Calculations with MACE-MPA-0 in MACE 0.3.16 provided the lattice parameter a, elastic constant C13 and elastic constant C33 of the 14 crystals of space group P-4m2 that contain sulfur collected in the following table.

| crystal | a (Å) | C13 (GPa) | C33 (GPa) |
|---|---|---|---|
| Al2CS | 3.462 | 77.90 | 144.7 |
| ZnBeS2 | 3.632 | 63.03 | 121.8 |
| Ga3CuP2S2 | 3.873 | 58.28 | 93.4 |
| Zn2SeS | 3.952 | 51.20 | 82.4 |
| La2MoSbS2 | 3.961 | 44.75 | 132.0 |
| TlCuS2 | 4.023 | 42.44 | 70.8 |
| Mg2SeS | 4.145 | 45.43 | 68.2 |
| MgHgS2 | 4.149 | 45.08 | 64.5 |
| ZnHgTeS | 4.267 | 37.75 | 67.8 |
| TiNbS4 | 4.267 | 78.06 | 147.1 |
| HfNbS4 | 4.335 | 64.05 | 121.0 |
| HfSnS4 | 4.349 | 29.23 | 43.9 |
| ZrSnS4 | 4.392 | 33.96 | 52.6 |
| HgPbS2 | 4.447 | 31.43 | 40.9 |

The values of the lattice parameter a span the interval between 3.462 Å, found for Al2CS, and 4.447 Å, found for HgPbS2. A larger lattice parameter a is, for the most part, accompanied by a lower elastic constant C33. One deviation concerns TiNbS4 and Zn2SeS. The lattice parameter a is larger for TiNbS4, at 4.267 Å against 3.952 Å, but the elastic constant C33 of TiNbS4, 147.1 GPa, is higher than that of Zn2SeS, 82.4 GPa. In the comparison of HfNbS4 with Mg2SeS, the expected relation is again not observed: HfNbS4 shows the larger lattice parameter a (4.335 Å versus 4.145 Å), and yet its elastic constant C33 of 121.0 GPa is higher than the value of 68.2 GPa for Mg2SeS. Although the lattice parameter a of Zn2SeS (3.952 Å) is close to that of La2MoSbS2 (3.961 Å), the two crystals differ markedly in elastic constant C33: 82.4 GPa against 132.0 GPa.